Table of shear modulus, band gap and maximum zone-centre phonon frequency without LO shift for crystals that contain silicon

For 19 crystals that contain silicon we calculated the shear modulus, band gap and maximum zone-centre phonon frequency without LO shift with GFN1-xTB in tblite, and the results are gathered in the table below.

```
crystal       structure  shear modulus (GPa)  band gap (eV)  max. phonon at Γ, no LO shift (cm⁻¹)
TaSi3Ge3C          P3m1                35.84          0.000                                   765
TaSi4C5             R3m                96.51          0.000                                   808
Si4Ge5Sn          I-4m2                33.36          0.275                                   344
Si7Ge3              R3m                42.83          0.419                                   438
Si4SnC5             I-4               120.29          2.040                                   784
SiGe               Pmna                39.47          0.281                                   438
Si4SnC5              Cm               121.78          1.788                                   833
Si3SnC4            Amm2               118.52          1.593                                   812
Si4SnC5            Imm2               121.14          1.807                                   871
SiGe        zinc blende                38.94          0.342                                   332
TiSi4GeN8         F-43m               131.48          1.559                                   746
SiSnC8               Cm               192.97          0.000                                  1170
Si3Ge2SnC2           Cm                55.89          0.000                                   763
Si9Ge5               Cm                41.57          0.348                                   435
SiGe11               Cm                33.06          0.000                                   307
ZrSi5N8           F-43m                98.94          2.048                                   889
Si5SnN8              Pm                73.44          1.633                                   931
Si4GePbN8         F-43m               133.91          1.964                                   804
HfTaSi8C10           Cm                88.09          0.000                                   775
```

Crystals with a higher maximum zone-centre phonon frequency without LO shift mostly have a higher shear modulus as well, although the trend is not strict. The tendency does not hold for Si5SnN8 and TiSi4GeN8. Although the maximum zone-centre phonon frequency without LO shift of Si5SnN8 is higher (931 cm⁻¹ against 746 cm⁻¹), its shear modulus is lower than that of TiSi4GeN8 (73.44 GPa against 131.48 GPa).

Whether all of these crystals can be made is not something these calculations can answer, and some of them exist only on paper.